We calculated lattice parameter a and formation energy for 9 crystals of space group P-6m2 that contain sulfur with PBE+D3(BJ), running VASP 6.6.1. The values follow.

```
crystal   a (Å)  formation energy (eV/atom)
ReW3S8   3.1524                       -0.80
TiMo3S8  3.1808                       -1.06
WMoTeS3  3.2270                       -0.74
Nb2Se3S  3.3954                       -0.92
NbSn3S8  3.5179                       -0.45
ZrHfS4   3.5207                       -1.48
ZnCuS2   3.8213                       -0.31
CuHgS2   4.0760                        0.02
InHgSeS  4.6788                       -0.24
```

Crystals with a higher formation energy mostly have a larger lattice parameter a as well. The tendency fails for ReW3S8 and ZrHfS4: formation energy -0.80 eV/atom against -1.48 eV/atom, lattice parameter a 3.1524 Å against 3.5207 Å. The crystal with the higher formation energy, ReW3S8, has the smaller lattice parameter a. The largest lattice parameter a is that of InHgSeS, at 4.6788 Å, and the smallest is that of ReW3S8, at 3.1524 Å.